## Crystals that contain lutetium and their density of states near the Fermi level, density and volume per atom

For 7 crystals that contain lutetium, the density of states near the Fermi level, density and volume per atom given below were obtained from PBEsol calculations carried out in SIESTA.

| crystal | structure | DOS within 0.2 eV of the Fermi level (states/eV per atom) | density (g/cm³) | volume per atom (Å³) |
|---|---|---|---|---|
| Sr2LuVO6 | P4/mmm | 0.189 | 6.3 | 13.1 |
| LuGa5Co | P4/mmm | 0.274 | 8.5 | 16.2 |
| Lu2Pd2Si | P4/mbm | 0.479 | 10.4 | 18.9 |
| LuRh2 | cubic Laves | 0.576 | 12.6 | 16.8 |
| LuAl2 | cubic Laves | 0.584 | 6.8 | 18.7 |
| LuAu2 | cubic Laves | 0.758 | 15.9 | 19.8 |
| Lu2C | R-3m | 0.782 | 10.1 | 19.9 |

Volume per atom and density of states near the Fermi level are positively correlated in this set: crystals whose volume per atom is larger mostly have a higher density of states near the Fermi level. One exception concerns Lu2Pd2Si and LuRh2. The volume per atom is larger for Lu2Pd2Si (18.9 Å³) than for LuRh2 (16.8 Å³), whereas the density of states near the Fermi level is lower for Lu2Pd2Si (0.479 states/eV per atom) than for LuRh2 (0.576 states/eV per atom). Among these crystals, Lu2C has the largest volume per atom (19.9 Å³) and Sr2LuVO6 the smallest volume per atom (13.1 Å³).